### Calculated maximum shift of a host atom and outward shift of the neighbours: point defects in crystals that contain tellurium

The maximum shift of a host atom and outward shift of the neighbours in the following table are calculated values. They were obtained with rev-vdW-DF2 in VASP 6.6.1 for 12 point defects in crystals that contain tellurium.

```
crystal,crystal structure,defect,max. shift of a host atom (Å),mean outward shift of neighbours (Å)
PdPtTe4,P2_1/c,"Te-on-Pd antisite, cell of 24 atoms",0.3,0.24
Pt4TeSe3S4,Cm,"Se-on-Pt antisite (next to 4 S and 2 Se), cell of 24 atoms",0.2,0.14
CdSnTeSe,R3m,"Te-on-Se antisite, cell of 28 atoms",0.1,0.12
W2TeSe2S,P3m1,"Te-on-Se antisite (site 1 of 2), cell of 24 atoms",0.0,0.04
Mo2TeSe2S,P3m1,"Te-on-Se antisite (site 2 of 2), cell of 24 atoms",0.0,0.04
WTeSe,P6_3mc,"W vacancy, cell of 23 atoms",0.4,0.00
W2TeSeS2,P3m1,"W vacancy (next to 3 S and 3 Se), cell of 23 atoms",0.1,0.00
Mo4Te5SeS2,Pm,"Te vacancy (site 5 of 5), cell of 23 atoms",0.1,-0.08
W3MoTe3Se5,P3m1,"W vacancy (next to 6 Te), cell of 35 atoms",0.1,-0.08
Hf4TeSe7,P3m1,"Hf vacancy (site 4 of 4), cell of 35 atoms",0.2,-0.09
WMoTe3Se,P3m1,"Mo-on-Se antisite, cell of 24 atoms",0.1,-0.13
GeBiSb3Te7,P3m1,"Ge-on-Te antisite (site 6 of 7), cell of 36 atoms",0.2,-0.20
```

The maximum shift of a host atom and the outward shift of the neighbours vary here without any evident relation to each other.